# Notes on effective hole mass and effective electron mass of crystals with the wurtzite structure

The table below lists the effective hole mass and effective electron mass of 6 crystals with the wurtzite structure, which I calculated with GLLB-SC in GPAW. Structure relaxation was done earlier, with PBE. The mean atomic mass column comes straight from the formula, not from the calculations.

```
crystal  hole mass (mₑ)  electron mass (mₑ)  mean atomic mass (u)
ZnTe                0.2               0.095                  96.5
AlSb                0.3               0.169                  74.4
GaP                 0.3               0.192                  50.3
GaN                 0.4               0.178                  41.9
BN                  0.7               0.430                  12.4
AlN                 0.7               0.315                  20.5
```

On the whole, the effective hole mass is smaller where the mean atomic mass is higher. The 3 crystals that contain nitrogen have a mean effective hole mass of 0.6 mₑ, the others one of 0.3 mₑ.